The table below lists the c-axis Drude plasma energy and product of resistivity and mean free path of 13 crystals of three elements, which I calculated with PBEsol in VASP.

| crystal | structure | c-axis Drude plasma energy (eV) | resistivity × mean free path (×10⁻¹⁶ Ω m²) |
|---|---|---|---|
| Ga2SbP | R-3m | 7.56 | 8.8 |
| TiTaAl2 | P4/mmm | 5.36 | 9.8 |
| FeNi2Pt | R-3m | 4.86 | 6.4 |
| Al3Cu2Pt | P4/mmm | 4.51 | 11.5 |
| Ta2NbRu3 | P4/mmm | 4.17 | 10.7 |
| FeNiMo | P3m1 | 4.05 | 6.2 |
| TaAl3Ag2 | P4mm | 3.89 | 12.4 |
| Lu2Y2O | P4/mmm | 3.44 | 12.9 |
| HfTiSi | P4/nmm | 3.17 | 11.8 |
| ZrMoSi2 | R-3m | 2.48 | 14.5 |
| MoSiC2 | R3m | 2.35 | 18.9 |
| KCo2Se2 | I4/mmm | 2.09 | 16.3 |
| BaMn2P2 | I4/mmm | 1.95 | 19.6 |

At one end of the range in c-axis Drude plasma energy stands Ga2SbP with 7.56 eV, at the other BaMn2P2 with 1.95 eV. Where the c-axis Drude plasma energy is higher, the product of resistivity and mean free path is mostly smaller. Compare TiTaAl2 and FeNiMo. The c-axis Drude plasma energy is 5.36 eV for TiTaAl2 and 4.05 eV for FeNiMo, the product of resistivity and mean free path 9.8 ×10⁻¹⁶ Ω m² and 6.2 ×10⁻¹⁶ Ω m². Here the crystal with the higher c-axis Drude plasma energy has the larger product of resistivity and mean free path, contrary to the trend. Splitting the table into the 3 crystals that contain silicon and the rest, I find mean values of c-axis Drude plasma energy of 2.67 eV and 4.19 eV.